This page collects calculated change in volume per atom and distance to the site's neighbours for 10 point defects in crystals that contain tin. The calculations used PET-OMat-S in UPET.

```
crystal,crystal structure,defect,change in volume (%),mean distance to neighbours (Å)
Sn,P6_3/mmc,12.5% Sb,2.9,2.9302
BaSnO3,cubic perovskite,"Zr-doped, cell of 35 atoms",0.4,2.1054
AuSn,NiAs type,12.5% Ti,-1.7,2.7614
SnSiO4,P2,"Sb-doped, cell of 36 atoms",0.4,1.9399
Si7SnC8,F-43m,12.5% As,9.4,2.2320
ZnSnSeC,I2_12_12_1,25% As,-0.5,2.5854
SnTe,rock salt,"Pb-doped, cell of 32 atoms",0.5,3.2445
SnPb3Se4,R-3m,"Na-doped, cell of 32 atoms",-1.1,3.0813
Cu2ZnSnS4,I-4,"25% Mn, −0.8% biaxial strain in the (001) plane",2.5,2.3624
Ge5Sn7,Pmm2,20% As,1.3,2.6652
```

The change in volume per atom does not follow the distance to the site's neighbours in any obvious way. The change in volume per atom ranges from −1.7 % for AuSn with 12.5% Ti to 9.4 % for Si7SnC8 with 12.5% As.